**Table of maximum zone-centre phonon frequency without LO shift and band gap for crystals of three elements**

Here we report calculated maximum zone-centre phonon frequency without LO shift and band gap for 11 crystals of three elements. All values come from r2SCAN calculations run in VASP 6.6.1.

```
crystal   structure  max. phonon at Γ, no LO shift (cm⁻¹)  band gap (eV)
SnPbTe2        Pmm2                                  88.3           0.38
SnPbTe2        R-3m                                 108.9           0.60
TaNbBi2        Imm2                                 207.0           0.00
GaIn2Sb3       P3m1                                 214.2           0.00
Ga4BiAs3       Pmm2                                 262.3           0.00
La3InN        Pm-3m                                 292.4           0.00
Mg2SeS        I-42d                                 337.2           3.64
YScN2        P4/mmm                                 529.6           0.44
ScGa3C3       P-6m2                                 610.8           0.00
YSc4N5       I4/mmm                                 668.1           0.32
AlIn4N5      I4/mmm                                 746.8           0.71
```

The maximum zone-centre phonon frequency without LO shift is highest for AlIn4N5 (746.8 cm⁻¹) and lowest for SnPbTe2 (Pmm2) (88.3 cm⁻¹). Knowing the maximum zone-centre phonon frequency without LO shift of a crystal in this set says little about its band gap. The mean maximum zone-centre phonon frequency without LO shift is 602.8 cm⁻¹ among the 3 entries that contain scandium and 282.1 cm⁻¹ among those that do not.